Formation energy, volume per atom and density of crystals of space group P2/m

The formation energy, volume per atom and density shown here for 8 crystals of space group P2/m are calculated values. CP2K was used, with LDA as the method.

```
crystal      formation energy (eV/atom)  volume per atom (Å³)  density (g/cm³)
LaYGeI2                          -1.502                32.908             5.59
BiSbTe3                          -0.148                32.815             7.22
GeSnSb8Te14                      -0.133                30.645             6.66
GeSn3Te8                         -0.087                29.021             6.91
Zr2TiSnTe8                       -0.647                28.934             6.55
ZrSnSe2S2                        -0.939                22.982             5.20
Ge3SeS2                          -0.291                19.363             5.16
ScAlCu2O4                        -2.437                10.920             5.00
```

Of all crystals in the table, ScAlCu2O4 has the lowest formation energy (-2.437 eV/atom) and GeSn3Te8 the highest (-0.087 eV/atom). When the crystals are compared by formation energy, those with the higher values are mostly found to have a higher density too. Ge3SeS2 and LaYGeI2 go against this. Although the formation energy of Ge3SeS2 (-0.291 eV/atom) is higher than that of LaYGeI2 (-1.502 eV/atom), a lower density is obtained for Ge3SeS2: 5.16 g/cm³ against 5.59 g/cm³.